We report the distance to the site's neighbours and change in volume per atom of 17 point defects in crystals that contain phosphorus, calculated at the PET-OMAD-S level with UPET.

| crystal | crystal structure | defect | mean distance to neighbours (Å) | change in volume (%) |
|---|---|---|---|---|
| AlGa2InP4 | I-42m | Zn-doped, cell of 32 atoms | 2.3607 | -1.5 |
| Li4Zn4As3P | P-43m | Cu-doped, cell of 24 atoms | 2.4776 | -1.4 |
| NaGe3P3 | Pmc2_1 | Ca-doped, cell of 28 atoms | 2.9826 | -0.7 |
| Sr2ZnBiP | P2_1/m | Sn-doped, cell of 30 atoms | 2.6210 | -0.7 |
| In2AsP | P3m1 | S-doped, cell of 36 atoms | 2.6366 | -0.3 |
| InP | zinc blende | Cd-doped, cell of 32 atoms | 2.5343 | -0.2 |
| Ga6Sb2As3P | Cm | 16.7% S | 2.6715 | -0.2 |
| AlBP2 | C2/m | 6.25% Ge | 2.0296 | 0.2 |
| Ti2Pb2P3F3 | Pmmm | Si-doped, cell of 30 atoms | 2.5730 | 0.3 |
| TaNbAsP | Cm | 16.7% Si | 2.5510 | 0.6 |
| Ga2InAsP2 | P3m1 | 12.5% Si | 2.4401 | 0.6 |
| Mg2Si2AsP3 | C2 | Bi-doped, cell of 64 atoms | 2.6924 | 0.9 |
| Ba3Zn3P2TeO14 | P321 | Ge-doped, cell of 46 atoms | 1.7582 | 1.0 |
| TiWPC | R3m | Cl-doped, cell of 28 atoms | 2.6583 | 1.0 |
| PdP2 | Pa-3 | 12.5% Ag | 2.4726 | 1.4 |
| Sr2Cu6P5 | I4/mmm | 10% As | 2.5043 | 1.4 |
| Ga3AsP2 | Cm | 16.7% Hg | 2.5058 | 3.1 |

The distance to the site's neighbours does not follow the change in volume per atom in any obvious way here. In this set, the distance to the site's neighbours spans 1.7582 Å (Ge-doped Ba3Zn3P2TeO14) to 2.9826 Å (Ca-doped NaGe3P3). On average, the distance to the site's neighbours is 2.2856 Å for the 3 crystals that contain zinc and 2.5438 Å for the others.